# Minimum direct gap, volume per atom and density of crystals of space group Pm

The table covers 7 crystals of space group Pm. Their minimum direct gap, volume per atom and density were not measured but calculated, using r2SCAN as implemented in VASP 6.6.1.

| crystal | minimum direct gap (eV) | volume per atom (Å³) | density (g/cm³) |
|---|---|---|---|
| GaIn3As3P | 0.40 | 26.3 | 5.291 |
| Al8SbAs7 | 1.65 | 23.6 | 3.785 |
| Si4Ge11Sn | 0.22 | 22.7 | 4.703 |
| Al2Ga2SbP3 | 0.90 | 22.3 | 3.799 |
| La2In2N3F3 | 1.77 | 16.2 | 6.234 |
| SiGe3Sn2N8 | 1.88 | 13.3 | 5.304 |
| ScAl3N4 | 4.25 | 11.3 | 3.333 |

A larger minimum direct gap tended to go with a smaller volume per atom in this table. An example that did not follow was GaIn3As3P against Si4Ge11Sn. The minimum direct gap was 0.40 eV for GaIn3As3P and 0.22 eV for Si4Ge11Sn, yet the volume per atom of GaIn3As3P (26.3 Å³) was larger than that of Si4Ge11Sn (22.7 Å³).

The volume per atom ranged from 11.3 Å³ for ScAl3N4 to 26.3 Å³ for GaIn3As3P. The mean volume per atom was 13.6 Å³ for the 3 crystals that contain nitrogen and 23.7 Å³ for the rest.